Crystals of space group R3m and their calculated mean nearest-neighbour distance and minimum direct gap

The following table presents calculated values of the mean nearest-neighbour distance and minimum direct gap for 11 crystals of space group R3m. The calculations were performed in VASP with PBEsol. The mean atomic mass requires no calculation. It is obtained from the formula of each crystal.

```json
[
  {"crystal": "AlIn3As2P2", "mean nearest-neighbour distance (Å)": 2.52, "mean atomic mass (u)": 73, "minimum direct gap (eV)": 0.31},
  {"crystal": "Ga5As3P2", "mean nearest-neighbour distance (Å)": 2.40, "mean atomic mass (u)": 64, "minimum direct gap (eV)": 0.83},
  {"crystal": "Al7As3P4", "mean nearest-neighbour distance (Å)": 2.39, "mean atomic mass (u)": 38, "minimum direct gap (eV)": 2.02},
  {"crystal": "Al5In2P7", "mean nearest-neighbour distance (Å)": 2.39, "mean atomic mass (u)": 42, "minimum direct gap (eV)": 1.83},
  {"crystal": "Be2Cd5S7", "mean nearest-neighbour distance (Å)": 2.34, "mean atomic mass (u)": 57, "minimum direct gap (eV)": 1.29},
  {"crystal": "Cd3Cu2P10", "mean nearest-neighbour distance (Å)": 2.27, "mean atomic mass (u)": 52, "minimum direct gap (eV)": 1.06},
  {"crystal": "MgBe3Se2S2", "mean nearest-neighbour distance (Å)": 2.18, "mean atomic mass (u)": 34, "minimum direct gap (eV)": 2.52},
  {"crystal": "Ba3LaTa3O12", "mean nearest-neighbour distance (Å)": 2.09, "mean atomic mass (u)": 68, "minimum direct gap (eV)": 3.20},
  {"crystal": "B2AsP", "mean nearest-neighbour distance (Å)": 1.99, "mean atomic mass (u)": 32, "minimum direct gap (eV)": 2.59},
  {"crystal": "MgZnAl3GaO8", "mean nearest-neighbour distance (Å)": 1.93, "mean atomic mass (u)": 26, "minimum direct gap (eV)": 3.89},
  {"crystal": "NaNO3", "mean nearest-neighbour distance (Å)": 1.51, "mean atomic mass (u)": 17, "minimum direct gap (eV)": 2.55}
]
```

Of the crystals in the table, MgZnAl3GaO8 has the largest minimum direct gap (3.89 eV) and AlIn3As2P2 the smallest (0.31 eV). On the whole, the minimum direct gap is smaller where the mean nearest-neighbour distance is larger.

The tendency does not hold for Al7As3P4 and Cd3Cu2P10. The mean nearest-neighbour distance is 2.39 Å for Al7As3P4 and 2.27 Å for Cd3Cu2P10, but the minimum direct gap of Al7As3P4, 2.02 eV, is larger than the 1.06 eV of Cd3Cu2P10. A mean minimum direct gap of 3.21 eV is found for the 3 crystals that contain oxygen, compared with 1.56 eV for the rest of the table.